Results for crystals of space group Pm: mean nearest-neighbour distance, formation energy and density

Each row of the table is one of 8 crystals of space group Pm, with its mean nearest-neighbour distance, formation energy and density as obtained from MACE-MPA-0 calculations in MACE 0.3.16.

```
crystal	mean nearest-neighbour distance (Å)	formation energy (eV/atom)	density (g/cm³)
ScAl2GaO6	1.87	-2.9277	4.06
Si5SnN8	1.76	-0.8548	3.83
Si5GeN8	1.75	-0.9840	3.54
AlGa2InAs2P2	2.44	-0.3718	4.34
Ni6PdIrSi8	2.31	-0.5253	7.12
Ta2NbPN2	2.19	-0.7593	10.51
Ni2Pt2SiGe3	2.40	-0.4399	10.45
Si5PbN8	1.77	-0.6732	4.71
```

At −0.3718 eV/atom, the formation energy of AlGa2InAs2P2 is the highest in this set, while ScAl2GaO6 has the lowest formation energy, −2.9277 eV/atom. In this table, a larger mean nearest-neighbour distance mostly goes along with a higher formation energy. Si5SnN8 and ScAl2GaO6 are one counterexample. The mean nearest-neighbour distance of ScAl2GaO6 (1.87 Å) is larger than that of Si5SnN8 (1.76 Å), but the formation energy of ScAl2GaO6 (−2.9277 eV/atom) is lower than that of Si5SnN8 (−0.8548 eV/atom). A steady rise in the formation energy is seen in the series Si5GeN8 −0.9840 eV/atom, Si5SnN8 −0.8548 eV/atom, Si5PbN8 −0.6732 eV/atom, where one element is replaced by the next one down its group.